**Table of ionisation energy and minimum direct gap for sheets that contain antimony**

For 7 sheets that contain antimony, the ionisation energy and minimum direct gap were calculated with LDA, using CP2K, and the results are collected in the table. The structures used here had been relaxed beforehand with a different method, r2SCAN+D3(BJ).

```
crystal,form,ionisation energy (eV),minimum direct gap (eV)
BiSb5Te9,2 layers,5.11,0.507
Bi2Sb2Te5Se,2 layers,5.24,0.501
Sb6Te7Se2,single layer,5.29,0.838
Bi5SbTe9,2 layers,5.32,0.580
In2Bi2Sb2Te9,single layer,5.34,0.685
Bi3SbTe6,single layer,5.43,1.074
SbBr3,single layer,7.21,3.069
```

As a rule, where the minimum direct gap is larger, the ionisation energy is higher too. BiSb5Te9 and Bi2Sb2Te5Se go against this tendency: BiSb5Te9 has the larger minimum direct gap (0.507 eV against 0.501 eV), yet its ionisation energy is lower, 5.11 eV against 5.24 eV. The ionisation energy spans from 5.11 eV for BiSb5Te9 to 7.21 eV for SbBr3.